Calculated refractive index and minimum direct gap are given for 10 crystals that contain aluminium. The calculations were done with r2SCAN in the unnamed code. For the structures, an earlier relaxation with PBE was used. Unlike the other columns, the mean atomic mass is taken from the formula. No calculation is needed for it.

```json
[
  {"crystal": "ScAlIn2N4", "structure": "Cm", "long-wavelength refractive index": 2.463, "minimum direct gap (eV)": 1.5, "mean atomic mass (u)": 44.70},
  {"crystal": "Sc3AlGa2N6", "structure": "Cm", "long-wavelength refractive index": 2.418, "minimum direct gap (eV)": 2.9, "mean atomic mass (u)": 32.11},
  {"crystal": "InAlN2", "structure": "Cm", "long-wavelength refractive index": 2.374, "minimum direct gap (eV)": 1.5, "mean atomic mass (u)": 42.45},
  {"crystal": "YAlN2", "structure": "C2/m", "long-wavelength refractive index": 2.332, "minimum direct gap (eV)": 2.4, "mean atomic mass (u)": 35.98},
  {"crystal": "AlGa5N6", "structure": "P3m1", "long-wavelength refractive index": 2.306, "minimum direct gap (eV)": 2.4, "mean atomic mass (u)": 38.30},
  {"crystal": "ScAlN2", "structure": "P3m1", "long-wavelength refractive index": 2.305, "minimum direct gap (eV)": 3.3, "mean atomic mass (u)": 24.99},
  {"crystal": "AlGa2N3", "structure": "P6_3mc", "long-wavelength refractive index": 2.251, "minimum direct gap (eV)": 2.8, "mean atomic mass (u)": 34.74},
  {"crystal": "GaAlN2", "structure": "P3m1", "long-wavelength refractive index": 2.202, "minimum direct gap (eV)": 2.9, "mean atomic mass (u)": 31.18},
  {"crystal": "GaAlN2", "structure": "Cm", "long-wavelength refractive index": 2.200, "minimum direct gap (eV)": 3.2, "mean atomic mass (u)": 31.18},
  {"crystal": "AlBN2", "structure": "P3m1", "long-wavelength refractive index": 2.134, "minimum direct gap (eV)": 5.0, "mean atomic mass (u)": 16.45}
]
```

At the top of the range in refractive index stands ScAlIn2N4, with 2.463. At the bottom stands AlBN2, with 2.134. Crystals with a higher refractive index mostly have a higher mean atomic mass as well. This is a tendency, not a strict rule. Sc3AlGa2N6 is an exception. Its refractive index is higher than that of AlGa5N6 (2.418 against 2.306). Yet its mean atomic mass, 32.11 u, is lower than that of AlGa5N6, 38.30 u. AlGa5N6 and ScAlN2 have nearly the same refractive index: 2.306 and 2.305. Their mean atomic mass differs clearly, 38.30 u against 24.99 u. A mean refractive index of 2.395 is obtained for the 3 crystals that contain scandium. The remaining crystals give 2.257.